**Crystals of three elements: elastic constant C11, Young's modulus, density and elastic constant C44**

The table lists the elastic constant C11, Young's modulus, density and elastic constant C44 of 15 crystals of three elements. All values were calculated with PET-OMAD-S in UPET 0.3.1.

| crystal | C11 (GPa) | Young's modulus (GPa) | density (g/cm³) | C44 (GPa) |
|---|---|---|---|---|
| Si4PbC5 (P3m1) | 380 | 313.38 | 5.375 | 100.0 |
| Si3Ge3N8 (P3) | 340 | 271.32 | 4.293 | 99.9 |
| ScCo2Si2 (I4/mmm) | 262 | 237.44 | 5.495 | 98.6 |
| BaNbO3 (cubic perovskite) | 337 | 233.72 | 6.804 | 76.2 |
| LiTaO3 (R3c) | 230 | 217.40 | 7.466 | 96.7 |
| LiMgN (half-Heusler) | 268 | 193.50 | 2.444 | 61.3 |
| Nb6AlAs (Pm-3) | 257 | 168.94 | 8.155 | 55.7 |
| TiAlAg2 (P4mm) | 173 | 115.10 | 7.488 | 65.1 |
| Al3As2P (P3m1) | 130 | 95.76 | 3.286 | 32.6 |
| Al3As2P (I-4m2) | 130 | 95.45 | 3.287 | 49.0 |
| Al5In2P7 (R3m) | 133 | 95.36 | 3.165 | 31.8 |
| GaAlSb2 (I-42d) | 73 | 70.60 | 4.900 | 36.6 |
| CaMg2Sb2 (P-3m1) | 78 | 65.18 | 3.985 | 28.8 |
| InBSb2 (R3m) | 72 | 59.73 | 6.094 | 25.3 |
| KCuO (I4/mmm) | 66 | 43.47 | 3.412 | 8.7 |

The elastic constant C44 generally increases with the Young's modulus. This holds for most, though not necessarily all, of the crystals. Compare BaNbO3 with LiTaO3. The Young's modulus is 233.72 GPa for BaNbO3 and 217.40 GPa for LiTaO3. The elastic constant C44, however, is 76.2 GPa for BaNbO3 and 96.7 GPa for LiTaO3, so that of BaNbO3 is lower. The elastic constant C44 of Si4PbC5 is the highest in this set, at 100.0 GPa. At the other end, KCuO has an elastic constant C44 of 8.7 GPa. Of the crystals listed, 3 contain silicon. These have a mean elastic constant C44 of 99.5 GPa, compared with 47.3 GPa for the remainder.